Calculations with r2SCAN+D3(BJ) in VASP 6.6.1 supplied the band gap, density, formation energy and lattice parameter a of the 9 crystals of space group P3m1 that contain carbon shown in the table.

\begin{tabular}{lrrrr}
\hline
crystal & band gap (eV) & density (g/cm³) & formation energy (eV/atom) & a (Å) \\
\hline
Si5Ge4C3 & 0.00 & 3.845 & 0.744 & 3.640 \\
Si2GeC3 & 1.62 & 4.222 & -0.133 & 3.126 \\
Si2SnC3 & 1.00 & 4.825 & 0.136 & 3.238 \\
SiGe2C3 & 0.91 & 4.976 & 0.214 & 3.177 \\
Ge11C & 0.00 & 5.356 & 0.232 & 3.900 \\
Si4PbC5 & 0.15 & 5.391 & 0.168 & 3.191 \\
Si2PbC3 & 0.59 & 6.492 & 0.475 & 3.283 \\
Ge2PbC3 & 0.00 & 7.444 & 0.908 & 3.392 \\
GePb2C & 0.00 & 8.389 & 1.001 & 4.064 \\
\hline
\end{tabular}

As the lattice parameter a increases, the band gap tends to decrease. Take Si2SnC3 and SiGe2C3. The lattice parameter a of Si2SnC3 is larger, 3.238 Å against 3.177 Å, but its band gap, 1.00 eV, is larger than that of SiGe2C3, 0.91 eV. SiGe2C3 and Si4PbC5 have nearly the same lattice parameter a (3.177 Å and 3.191 Å) but clearly different values of the band gap, at 0.91 eV and 0.15 eV. In the series Si2GeC3 1.62 eV, Si2SnC3 1.00 eV, Si2PbC3 0.59 eV, where one element moves down its group of the periodic table, the band gap falls at each step. A mean band gap of 0.71 eV applies to the 6 crystals that contain silicon, while the rest average 0.00 eV.